In the unnamed code, with LDA, the density and formation energy were calculated for 14 crystals of three elements, and the table reports the results.

| crystal | structure | density (g/cm³) | formation energy (eV/atom) |
|---|---|---|---|
| CoCuAg2 | P4/mmm | 10.53 | 0.3114 |
| ThPdSn | half-Heusler | 10.26 | -0.8965 |
| Hg6As3P | R-3m | 9.82 | 0.3217 |
| WBi2O6 | Aea2 | 9.71 | -2.0109 |
| WSb2O6 | Aea2 | 7.39 | -1.9858 |
| LuScO3 | R-3c | 7.01 | -3.6270 |
| GaInN2 | P3m1 | 6.78 | -0.3825 |
| Ba3VO5 | I4/mcm | 6.17 | -2.9855 |
| FeCu3Se4 | P-43m | 6.12 | -0.1808 |
| Ge3SnSe4 | Pm-3m | 6.07 | -0.2518 |
| Ga4PN3 | P-43m | 5.63 | -0.4615 |
| GaAlAs2 | P-4m2 | 4.62 | -0.3926 |
| CrMoO6 | P42_12 | 4.09 | -1.9415 |
| B2AsN | P-6m2 | 3.59 | 0.6097 |

Of all entries, CoCuAg2 shows the highest density and B2AsN the lowest, with 10.53 g/cm³ and 3.59 g/cm³ respectively. Between the formation energy and the density, no clear relation can be seen in these results. Averaged over the 3 crystals that contain nitrogen, the density comes to 5.33 g/cm³. For the others the mean is 7.44 g/cm³.

With LDA, calculated volumes tend to be slightly too small, so the densities come out slightly too high.